Computed mean nearest-neighbour distance, formation energy and shear modulus for crystals that contain palladium

Below are the mean nearest-neighbour distance, formation energy and shear modulus of 7 crystals that contain palladium, obtained from r2SCAN calculations in VASP.

<table>
<tr><th>crystal</th><th>structure</th><th>mean nearest-neighbour distance (Å)</th><th>formation energy (eV/atom)</th><th>shear modulus (GPa)</th></tr>
<tr><td>Pd3Ir</td><td>Cu3Au type</td><td>2.750</td><td>0.14</td><td>91</td></tr>
<tr><td>VPd2</td><td>Immm</td><td>2.683</td><td>-0.28</td><td>81</td></tr>
<tr><td>Pd3PtS4</td><td>Fmmm</td><td>2.324</td><td>-0.49</td><td>25</td></tr>
<tr><td>PdPtS2</td><td>I4_122</td><td>2.324</td><td>-0.51</td><td>28</td></tr>
<tr><td>Al2Pd</td><td>antifluorite</td><td>2.555</td><td>-0.64</td><td>38</td></tr>
<tr><td>AlPd</td><td>CsCl type</td><td>2.643</td><td>-0.90</td><td>59</td></tr>
<tr><td>ZrPdSi</td><td>Pnma</td><td>2.578</td><td>-1.05</td><td>98</td></tr>
</table>

Ordered by mean nearest-neighbour distance, the crystals fall roughly into the same order of shear modulus. VPd2 is an exception: its mean nearest-neighbour distance is larger than that of ZrPdSi (2.683 Å against 2.578 Å), yet its shear modulus is lower (81 GPa against 98 GPa). The shear modulus ranges from 25 GPa for Pd3PtS4 to 98 GPa for ZrPdSi.